Computed lattice parameter c, product of resistivity and mean free path, lattice parameter b and mean nearest-neighbour distance for crystals of space group C2/m

Here are the calculated lattice parameter c, product of resistivity and mean free path, lattice parameter b and mean nearest-neighbour distance of 7 crystals of space group C2/m. Method: PBE+D3(BJ), run in VASP.

\begin{tabular}{lrrrr}
\hline
crystal & c (Å) & resistivity × mean free path (×10⁻¹⁶ Ω m²) & b (Å) & mean nearest-neighbour distance (Å) \\
\hline
ZrTiTe4 & 6.57 & 25.0 & 3.7863 & 2.7958 \\
HfTiTe4 & 6.57 & 27.3 & 3.7910 & 2.7919 \\
HfPtTe4 & 6.58 & 31.8 & 3.9453 & 2.7647 \\
TiPtTe4 & 6.71 & 24.6 & 3.8820 & 2.7263 \\
PtRhTe4 & 6.93 & 20.5 & 3.9953 & 2.6513 \\
NiPtTe4 & 6.84 & 15.0 & 3.9541 & 2.6045 \\
TiPtSe4 & 6.07 & 59.5 & 3.6174 & 2.5427 \\
\hline
\end{tabular}

A larger lattice parameter c tends to go with a smaller product of resistivity and mean free path. Compare HfPtTe4 and ZrTiTe4. HfPtTe4 has a larger lattice parameter c (6.58 Å, against 6.57 Å for ZrTiTe4), but a larger product of resistivity and mean free path (31.8 ×10⁻¹⁶ Ω m², against 25.0 ×10⁻¹⁶ Ω m²).